Calculations with CHGNet 0.3.0 in the chgnet package gave the density and mean nearest-neighbour distance of 10 crystals of space group Cmcm, which the table reports. Unlike the other columns, the mean atomic mass comes directly from the formula.

\begin{tabular}{lrrr}
\hline
crystal & density (g/cm³) & mean nearest-neighbour distance (Å) & mean atomic mass (u) \\
\hline
VGa & 7.0 & 2.54 & 60.3 \\
VAsO4 & 4.3 & 1.76 & 31.6 \\
MgGeO3 & 5.1 & 1.95 & 29.0 \\
FeHS2 & 3.6 & 1.93 & 30.2 \\
Ti2Pd3 & 8.9 & 2.68 & 83.0 \\
Nb3N5 & 5.5 & 1.99 & 43.6 \\
BiAsO4 & 5.9 & 1.82 & 58.0 \\
V3GeN & 6.6 & 2.12 & 47.9 \\
MgSO4 & 2.9 & 1.58 & 20.1 \\
TiFe2O5 & 4.2 & 1.93 & 29.9 \\
\hline
\end{tabular}

In most cases, a larger mean nearest-neighbour distance goes with a higher density. MgGeO3 and BiAsO4 depart from this tendency. The mean nearest-neighbour distance of MgGeO3 is larger (1.95 Å against 1.82 Å), but its density is lower (5.1 g/cm³ against 5.9 g/cm³). The comparison of FeHS2 with VAsO4 gives a further exception. Although the mean nearest-neighbour distance of FeHS2 is larger (1.93 Å against 1.76 Å), its density is lower than that of VAsO4 (3.6 g/cm³ against 4.3 g/cm³). In the table, the mean nearest-neighbour distance of Ti2Pd3 (2.68 Å) is the largest, and that of MgSO4 (1.58 Å) the smallest.